For 15 crystals that contain strontium, we report the mean nearest-neighbour distance, formation energy and density as obtained from calculations with PBE, run in VASP 6.6.1. The column with the mean atomic mass is taken from the formula of each crystal rather than from the calculations.

```
crystal,mean nearest-neighbour distance (Å),formation energy (eV/atom),density (g/cm³),mean atomic mass (u)
SrZnS2 (R-3m),2.73,-1.21,4.1,54
Ba2SrZrSn2O9 (P3m1),2.25,-2.56,6.3,56
SrSnBi2O6 (R32),2.15,-1.48,6.9,72
SrZr2PbO6 (Pmm2),2.16,-2.89,6.4,57
Sr2NCl (R-3m),2.76,-1.44,4.0,56
Sr3TiRu2O9 (Cmmm),2.13,-2.26,5.9,44
Sr2TiSnO6 (Fm-3m),2.15,-2.68,5.6,44
Sr2NdIn (Heusler),3.67,-0.04,4.8,109
SrPbO3 (Imma),2.27,-1.72,7.3,69
Sr2LiCBr (P4/mmm),2.63,-0.38,3.6,55
Sr5Si3 (I4/mcm),3.09,-0.40,3.4,65
SrSn2PbO6 (I4mm),2.18,-1.77,7.4,63
SrZr2SnO6 (Pmm2),2.14,-2.88,5.4,48
SrTiCuO4 (I4mm),2.03,-2.04,5.2,38
Sr3Ru2SnO9 (Cmmm),2.16,-1.90,6.2,49
```

Of all entries, Sr2NdIn has the largest mean nearest-neighbour distance, at 3.67 Å, while SrTiCuO4 has the smallest mean nearest-neighbour distance, at 2.03 Å. Across the table, crystals with a larger mean nearest-neighbour distance tend to have a higher formation energy as well, although the trend is not strict. One departure from this trend is SrZr2PbO6: its mean nearest-neighbour distance of 2.16 Å is larger than that of SrTiCuO4 (2.03 Å), yet its formation energy, −2.89 eV/atom, is lower than the −2.04 eV/atom of SrTiCuO4.